### Computed electron affinity, ionisation energy and minimum direct gap in films that contain indium

The following table gives the electron affinity, ionisation energy and minimum direct gap of 10 films that contain indium. Every value in it was calculated with PBE+D4 in CP2K 2026.2. Before these calculations, the structures had been relaxed with another method, namely PBE.

| crystal | crystal structure | film | electron affinity (eV) | ionisation energy (eV) | minimum direct gap (eV) |
|---|---|---|---|---|---|
| LuInO3(100) | C2/m | 5.8 Å | 3.90 | 6.0 | 2.233 |
| Ga2InAsP2(100) | Imm2 | 4.0 Å | 3.68 | 5.5 | 1.883 |
| Al2InAs2P(100) | Imm2 | 8.2 Å | 4.12 | 5.4 | 1.647 |
| Al4InAs2P3(010) | Cm | 8.0 Å | 4.24 | 5.6 | 1.523 |
| In2SbAs(100) | Pmn2_1 | 4.5 Å | 3.66 | 4.9 | 1.431 |
| In2AsP(11-20) | R3m | 8.6 Å | 4.00 | 5.0 | 1.016 |
| GaInAsP(11-20) | R3m | 10.3 Å | 4.13 | 5.1 | 0.948 |
| CuInS2(110) | I-42d | 7.9 Å | 4.38 | 5.1 | 0.681 |
| InCuSe2(110) | I-42d | 8.3 Å | 4.37 | 5.0 | 0.613 |
| InN(110) | zinc blende | 10.7 Å | 4.80 | 5.2 | 0.433 |

At one end of the range in minimum direct gap stands LuInO3(100) with 2.233 eV, at the other InN(110) with 0.433 eV. Where the minimum direct gap is larger, the electron affinity is mostly smaller. Not every pair fits. For LuInO3(100) and In2SbAs(100) the minimum direct gap is 2.233 eV and 1.431 eV, the electron affinity 3.90 eV and 3.66 eV, so LuInO3(100) has the larger electron affinity in spite of its larger minimum direct gap.